## Crystals that contain arsenic compared by formation energy, transverse speed of sound and shear modulus

Each row of the table is one of 9 crystals that contain arsenic, and the columns give the formation energy, transverse speed of sound and shear modulus. These values were obtained by calculation with PBE in the unnamed code.

| crystal | structure | formation energy (eV/atom) | transverse speed of sound (km/s) | shear modulus (GPa) |
|---|---|---|---|---|
| Ga2AsP | Cm | -0.3861 | 3.2 | 45.8 |
| InAs | zinc blende | -0.2413 | 2.2 | 24.6 |
| In3AsP2 | P3m1 | -0.2357 | 2.4 | 28.2 |
| Al5GaAs3P3 | P31m | -0.5166 | 3.6 | 42.3 |
| Sc2AsPO8 | I-4m2 | -2.5440 | 4.2 | 69.6 |
| GaAuAsCl | I2_12_12_1 | -0.3235 | 1.6 | 13.6 |
| AlGaBAs3 | P3m1 | -0.0927 | 3.3 | 48.5 |
| Cs4RbCa2As3 | I4/mmm | -0.5296 | 1.6 | 10.0 |
| LiGaAsCl | I2_12_12_1 | -0.7520 | 1.9 | 11.4 |

If you look for a link between formation energy and shear modulus here, you will not find a clear one. Of all the crystals listed, AlGaBAs3 has the highest formation energy and Sc2AsPO8 the lowest formation energy, with -0.0927 eV/atom and -2.5440 eV/atom.